Crystals that contain zirconium: band gap and maximum zone-centre phonon frequency without LO shift

We calculated the band gap and maximum zone-centre phonon frequency without LO shift of 13 crystals that contain zirconium. The method was optB88-vdW. The calculations ran in SIESTA 5.4.2. The mean atomic mass comes from the formula alone. No calculation was needed for it. Whether all of these crystals can be made is not answered by such calculations. Some of them have only been studied on paper.

```
crystal,mean atomic mass (u),band gap (eV),"max. phonon at Γ, no LO shift (cm⁻¹)"
KSrZrNbO6 (F-43m),40.68,2.2,859
ZrSeS (P3m1),67.42,0.6,302
SrLiZrNbO6 (F-43m),37.47,2.3,889
ZrHfN2 (P4/mmm),74.43,0.0,499
ZrHfSeS3 (P3m1),74.14,0.5,325
Ba2ZrPbO6 (Fm-3m),66.91,1.7,733
ZrN (NiAs type),52.62,0.0,623
ZrGeCl6 (P-31m),47.07,2.5,336
ZrHfO4 (P-4m2),55.62,4.1,648
ZrSeS (C2/m),67.42,0.6,306
ZrO2 (P4_2/nmc),41.07,3.9,633
Zr2Ni (I4/mcm),80.38,0.0,241
ZrC (rock salt),51.62,0.0,421
```

Compare the mean atomic mass with the maximum zone-centre phonon frequency without LO shift. Where the mean atomic mass is higher, the maximum zone-centre phonon frequency without LO shift tends to be lower. Compare Ba2ZrPbO6 with ZrGeCl6. Ba2ZrPbO6 has a mean atomic mass of 66.91 u, ZrGeCl6 one of 47.07 u. Still, Ba2ZrPbO6 has a higher maximum zone-centre phonon frequency without LO shift, with 733 cm⁻¹ against 336 cm⁻¹. No crystal in the table has a maximum zone-centre phonon frequency without LO shift above that of SrLiZrNbO6, which is 889 cm⁻¹. No crystal has one below that of Zr2Ni, which is 241 cm⁻¹.